Crystals of four elements: calculated band gap on the k-point mesh and net spin moment per atom

We calculated the band gap on the k-point mesh and net spin moment per atom of 15 crystals of four elements with r2SCAN, using VASP 6.6.1, and the results are collected in the table. The geometry of each crystal comes from an earlier relaxation with PBE+U. Zero stands for any gap under 0.1 eV. The mean atomic mass is not a calculated result. It follows directly from the formula.

```
crystal     structure  gap on the k-point mesh (eV)  mean atomic mass (u)  net moment per atom (μB)
KFeAgO2          Cccm                           0.0                    47                     0.000
VCdAg2F7         Imma                           0.8                    47                     0.182
RbVReO6          Ima2                           0.4                    47                     0.111
Rb2VInF6          P-1                           1.1                    45                     0.200
V3CdPbO9           Cc                           0.6                    44                     0.071
Ca3CoIrO6        C2/c                           0.3                    42                     0.364
CrTeO3F        P2_1/c                           2.2                    41                     0.500
V3BiO4F6       I4/mmm                           0.1                    39                     0.000
Zr3MnO4F6       Fm-3m                           3.7                    36                     0.000
CaV2GeO6           Cc                           0.3                    31                     0.400
LiFe2Ni3O8        R3m                           0.0                    30                     0.214
ZnFeS3O8           C2                           0.8                    27                     0.000
Na4Ti3NiO8       R-3m                           0.0                    26                     0.250
CaAl3NiO7        Cmme                           0.8                    24                     0.000
Na2MnP2O7        Imma                           2.3                    23                     0.000
```

The net spin moment per atom and the band gap on the k-point mesh do not appear to be connected in any evident way here.